# Computed longitudinal speed of sound and volume per atom for crystals that contain germanium

Here we summarize MACE-MPA-0 calculations in MACE of the longitudinal speed of sound and volume per atom for 15 crystals that contain germanium.

| crystal | longitudinal speed of sound (km/s) | volume per atom (Å³) |
|---|---|---|
| BaZrAl4SiGe3 (Pm) | 4.825 | 21.7 |
| Si4Ge3Sn3PbC5 (Pm) | 4.843 | 17.5 |
| Ge7C (P-43m) | 4.645 | 19.9 |
| NiReGe (half-Heusler) | 4.428 | 15.0 |
| LaTaGe2O8 (I-4m2) | 6.354 | 13.0 |
| Si4Ge3Sn2Pb2C5 (Pm) | 4.417 | 17.7 |
| AlNi12SiGe2 (I4/mmm) | 5.886 | 11.2 |
| Y2GeSnO7 (Cm) | 5.480 | 15.4 |
| HfTiSi2Ge2 (C2) | 5.881 | 16.0 |
| Si3GeSnC5 (C222_1) | 8.378 | 11.9 |
| Ge3SeS2 (P-3m1) | 4.809 | 21.1 |
| Ni2Pd2SiGe3 (Pm) | 4.712 | 14.6 |
| HfSiGeSnO8 (Cmmm) | 7.291 | 10.7 |
| WSiGe (I4mm) | 6.149 | 14.4 |
| MnIrGe2 (P6/mmm) | 4.758 | 16.3 |

The longitudinal speed of sound and the volume per atom tend to move in opposite directions, so a higher longitudinal speed of sound usually comes with a smaller volume per atom. Compare BaZrAl4SiGe3 and NiReGe. The longitudinal speed of sound is higher for BaZrAl4SiGe3 (4.825 km/s against 4.428 km/s), but the volume per atom of BaZrAl4SiGe3 is larger (21.7 Å³ against 15.0 Å³), contrary to the trend. The longitudinal speed of sound is highest for Si3GeSnC5, with 8.378 km/s, and lowest for Si4Ge3Sn2Pb2C5, with 4.417 km/s.